Crystals that contain selenium compared by minimum direct gaps

The table below lists the minimum direct gaps of 8 crystals that contain selenium, as calculated with PBEsol in FLEUR. Before these calculations, the structures were relaxed with r2SCAN+D3(BJ). Note the difference in kind: the mean atomic mass comes from the formula, not from the calculations.

```
crystal     structure  mean atomic mass (u)  minimum direct gap (eV)
BiSbTeSe2         R3m                 123.3                    0.424
Mo2Se3S          P3m1                  76.8                    1.123
HfPtSe2S2        P3m1                  99.3                    1.067
Ga4In4Se7S       P3m1                  82.7                    0.481
GaSe         P6_3/mmc                  74.3                    0.873
ScInSe3          P3m1                  79.3                    1.200
In2TeSe         P-3m1                 109.1                    0.154
Bi2Se3           R-3m                 131.0                    0.272
```

Looking down the column for minimum direct gap, we find the largest value for ScInSe3 (1.200 eV) and the smallest for In2TeSe (0.154 eV). Crystals with a larger minimum direct gap mostly have a lower mean atomic mass. The tendency has exceptions. One is ScInSe3, which has a larger minimum direct gap than GaSe (1.200 eV against 0.873 eV) but a mean atomic mass of 79.3 u, higher than the 74.3 u of GaSe.